The maximum zone-centre phonon frequency without LO shift, elastic constant C13 and Young's modulus of crystals that contain gallium compared

The maximum zone-centre phonon frequency without LO shift, elastic constant C13 and Young's modulus of 13 crystals that contain gallium were calculated with PBEsol in the unnamed plane-wave code, and the results are collected in the following table. The mean atomic mass in the table is not a result of the calculations but follows directly from the formula.

```
crystal	max. phonon at Γ, no LO shift (cm⁻¹)	C13 (GPa)	mean atomic mass (u)	Young's modulus (GPa)
GaCuC2O6 (R-3)	1384	65.6	25.33	71.7
Y2ScGaN4 (R3m)	606	97.8	43.56	211.0
Ga2InN3 (I-4m2)	643	135.9	49.38	211.4
Sc3Al3Ga2Ru (P-62m)	381	73.9	50.70	167.7
Al2Ga3SbP4 (R3m)	436	39.5	50.88	102.4
Lu2AlGaO6 (R3)	662	124.3	54.26	211.8
GaInS3 (R3c)	347	49.3	56.14	66.6
Ga2SbAsN2 (P3m1)	560	41.6	60.69	92.8
LiGa3As2Se2 (P-4m2)	374	34.4	65.49	66.0
AlGaIn2Se6 (R3)	269	44.5	80.02	59.0
Ga6Sb3As2P (P3m1)	344	29.4	80.37	90.5
GaInSe3 (R32)	214	43.7	84.29	49.9
Al2GaIn2Sb5 (R3m)	316	26.7	96.21	63.2
```

The Young's modulus ranges from 49.9 GPa for GaInSe3 up to 211.8 GPa for Lu2AlGaO6. If we order the crystals by maximum zone-centre phonon frequency without LO shift, the Young's modulus mostly increases along the list, so a higher maximum zone-centre phonon frequency without LO shift tends to come with a higher Young's modulus.

A case that runs against it is GaCuC2O6, whose maximum zone-centre phonon frequency without LO shift of 1384 cm⁻¹ exceeds the 381 cm⁻¹ of Sc3Al3Ga2Ru, while its Young's modulus of 71.7 GPa is lower than the value for Sc3Al3Ga2Ru, 167.7 GPa. The same kind of reversal occurs for LiGa3As2Se2 relative to Ga6Sb3As2P. Here LiGa3As2Se2 is the crystal with the higher maximum zone-centre phonon frequency without LO shift, 374 cm⁻¹ as opposed to 344 cm⁻¹, while its Young's modulus turns out to be lower than that of Ga6Sb3As2P (66.0 GPa against 90.5 GPa).